Calculated density of states near the Fermi level, maximum atomic spin moment and work function for films that contain chromium

Here are 7 films that contain chromium. The columns show density of states near the Fermi level, maximum atomic spin moment and work function. These are calculated values. The method is r2SCAN, and the program is the unnamed code. These calculations used fixed structures. They had been relaxed earlier with PBE.

```
crystal            crystal structure                     film  DOS within 0.2 eV of the Fermi level (states/eV per atom)  max. spin moment of an atom (μB)  work function (eV)
Li2CrO3(010)                      Cc                   12.7 Å                                                      0.268                             2.145                 5.3
CrSb(10-10)                NiAs type                   10.4 Å                                                      0.337                             3.338                 5.1
MnCr2Te6(001)                      –   8 Å, Cr at the surface                                                      0.459                             3.487                 5.1
Cr3Te4(001)                     C2/m                   18.4 Å                                                      0.349                             3.538                 5.0
CrSb2(010)                      Pnnm                   13.8 Å                                                      0.432                             3.507                 4.8
Cr2Ni5Mo3Si5(110)                  –  10 Å, Cr at the surface                                                      0.760                             3.484                 4.6
NbCrP(001)                      Pnma                    3.7 Å                                                      0.669                             0.488                 4.1
```

Among these crystals, Cr2Ni5Mo3Si5(110) has the highest density of states near the Fermi level. Li2CrO3(010) has the lowest one. There is an inverse trend here. Where the work function is larger, the density of states near the Fermi level is mostly lower. Not every pair fits. MnCr2Te6(001) has the larger work function, 5.1 eV compared with 5.0 eV for Cr3Te4(001). Its density of states near the Fermi level, 0.459 states/eV per atom, is higher than the 0.349 states/eV per atom of Cr3Te4(001).